Longitudinal speed of sound, elastic constant C44 and volume per atom of crystals of space group P3m1 that contain selenium

The table we put together listed the longitudinal speed of sound, elastic constant C44 and volume per atom of 13 crystals of space group P3m1 that contain selenium, all calculated with Stillinger-Weber in LAMMPS.

```
crystal,longitudinal speed of sound (km/s),C44 (GPa),volume per atom (Å³)
Hg3Te2Se,2.84,14,31.77
Hg4Te2SeS,2.95,15,29.91
CdHg2Te2Se,3.05,16,31.87
Cd2Hg2Te3Se,3.14,16,32.39
Hg6Se5S,3.13,18,27.60
ZnHgTeSe,3.41,20,27.69
ZnCd2HgSe4,3.81,22,26.42
Zn4Te3Se,4.21,24,26.92
Zn4SeS3,5.26,27,20.60
ZnCd3TeSe3,4.02,27,27.87
Cd3HgSe2S2,4.11,29,26.29
Cd4Hg2SeS5,4.23,30,25.39
Cd6TeSeS4,4.41,32,26.66
```

Cd2Hg2Te3Se stood out with the largest volume per atom of the set, 32.39 Å³, and Zn4SeS3 with the smallest volume per atom, 20.60 Å³. There was a rough trend the other way round: a higher longitudinal speed of sound tended to come with a smaller volume per atom. Cd2Hg2Te3Se and Hg4Te2SeS were among the cases that broke the trend. With 3.14 km/s, Cd2Hg2Te3Se had a longitudinal speed of sound that was higher than the 2.95 km/s of Hg4Te2SeS, and still its volume per atom of 32.39 Å³ was larger than the 29.91 Å³ of Hg4Te2SeS.